# Crystals that contain zinc: formation energy, mean nearest-neighbour distance and minimum direct gap

We calculated the formation energy, mean nearest-neighbour distance and minimum direct gap for 11 crystals that contain zinc, using AM05 in SIESTA 5.4.2, and collected the results in the table that follows.

| crystal | formation energy (eV/atom) | mean nearest-neighbour distance (Å) | minimum direct gap (eV) |
|---|---|---|---|
| Mg3ZnSn2O8 (R-3m) | -2.0243 | 2.0271 | 1.19 |
| MgZn2O3 (Cmc2_1) | -1.9380 | 1.9744 | 1.74 |
| Zn2GeSnO6 (R3) | -1.5098 | 1.9620 | 1.19 |
| Zn2GeO4 (I-42m) | -1.4710 | 1.8411 | 2.23 |
| Zn3Cd2O5 (Imm2) | -1.2597 | 2.0165 | 0.23 |
| Mg2Zn3S5 (R3m) | -0.9212 | 2.3691 | 2.50 |
| Zn6Se5S (P3m1) | -0.6251 | 2.4122 | 1.62 |
| Zn3Hg3TeSe2S3 (P31m) | -0.4663 | 2.4229 | 0.50 |
| ZnCd3Te3Se (R3m) | -0.3350 | 2.6700 | 0.53 |
| ZnCdTe2 (R3m) | -0.2975 | 2.7050 | 0.85 |
| ZnPbTe2 (P6_3mc) | -0.1814 | 2.7840 | 0.95 |

If you run down the column, ZnPbTe2 has the largest mean nearest-neighbour distance at 2.7840 Å, and Zn2GeO4 has the smallest at 1.8411 Å. There is a tendency here: where the formation energy is higher, the mean nearest-neighbour distance is usually larger too. The tendency does not hold for every pair. Zn2GeO4 has the higher formation energy (-1.4710 eV/atom against -2.0243 eV/atom for Mg3ZnSn2O8), yet its mean nearest-neighbour distance of 1.8411 Å is smaller than that of Mg3ZnSn2O8, at 2.0271 Å.